**Crystals with the wurtzite structure: calculated bulk modulus and lattice parameter c**

The table lists the bulk modulus and lattice parameter c of 6 crystals with the wurtzite structure, calculated with optB88-vdW in VASP. The mean atomic mass follows from the chemical formula alone.

| crystal | mean atomic mass (u) | bulk modulus (GPa) | c (Å) |
|---|---|---|---|
| BN | 12 | 374.8 | 4.2244 |
| SiC | 20 | 211.7 | 5.0795 |
| InN | 64 | 124.2 | 5.7856 |
| SiGe | 50 | 73.5 | 6.5067 |
| InP | 73 | 60.1 | 6.9062 |
| SiSn | 73 | 55.4 | 7.0512 |

The order by lattice parameter c is the exact reverse of the order by bulk modulus. Of all entries, BN has the highest bulk modulus (374.8 GPa) and SiSn the lowest bulk modulus (55.4 GPa).